The table lists the c-axis product of resistivity and mean free path, basal-plane Drude plasma energy, mean nearest-neighbour distance and band gap of 6 crystals that contain magnesium, calculated with r2SCAN in the unnamed plane-wave code.

| crystal | structure | c-axis product of resistivity and mean free path (×10⁻¹⁶ Ω m²) | basal-plane Drude plasma energy (eV) | mean nearest-neighbour distance (Å) | band gap (eV) |
|---|---|---|---|---|---|
| Y3Mg2Al | P-3m1 | 18.36 | 3.186 | 3.208 | 0.0 |
| Y3Mg2Sn | P-3m1 | 20.75 | 2.088 | 3.188 | 0.0 |
| MgZr3 | I4/mmm | 27.62 | 2.321 | 3.138 | 0.0 |
| MgTaPt2 | P4/mmm | 11.19 | 5.605 | 2.786 | 0.0 |
| MgRu | WC type | 10.21 | 5.891 | 2.731 | 0.0 |
| Mg2Ni3P | R-3m | 6.01 | 3.643 | 2.411 | 0.0 |

On the whole, the c-axis product of resistivity and mean free path is larger where the mean nearest-neighbour distance is larger. Y3Mg2Al goes against this tendency. Its mean nearest-neighbour distance is larger than that of MgZr3 (3.208 Å against 3.138 Å), yet its c-axis product of resistivity and mean free path, 18.36 ×10⁻¹⁶ Ω m², is smaller than the 27.62 ×10⁻¹⁶ Ω m² of MgZr3.